For 7 crystals that contain titanium, the table gives volume per atom and density of states near the Fermi level as calculated with PBE in SIESTA. Mean atomic masses are taken from the formula and are not results of the calculations.

| crystal | structure | volume per atom (Å³) | DOS within 0.2 eV of the Fermi level (states/eV per atom) | mean atomic mass (u) |
|---|---|---|---|---|
| TiSi2 | Fddd | 14.25 | 0.371 | 34.68 |
| Ti2PdPtSi4 | Pm | 15.09 | 0.441 | 63.70 |
| TiTaNb2Si4 | Pmm2 | 15.77 | 0.458 | 65.87 |
| TiRe7 | P2/m | 15.14 | 0.904 | 168.92 |
| TiMoS4 | Cmmm | 19.35 | 0.733 | 45.34 |
| Zr3TiN4 | Cmmm | 11.63 | 0.402 | 47.20 |
| Ti3Ta3Al2 | R32 | 17.19 | 1.444 | 92.55 |

With 1.444 states/eV per atom, Ti3Ta3Al2 has the highest density of states near the Fermi level in the table, while TiSi2 has the lowest, 0.371 states/eV per atom. The volume per atom and the density of states near the Fermi level tend to rise together: a crystal whose volume per atom is larger usually has a higher density of states near the Fermi level. Against the trend, the density of states near the Fermi level of TiSi2 (0.371 states/eV per atom) is lower than that of Zr3TiN4 (0.402 states/eV per atom), even though the volume per atom of TiSi2 is larger, 14.25 Å³ against 11.63 Å³. A clear contrast appears between Ti2PdPtSi4 and TiRe7: nearly equal in volume per atom (15.09 Å³, 15.14 Å³), they differ in density of states near the Fermi level (0.441 states/eV per atom, 0.904 states/eV per atom).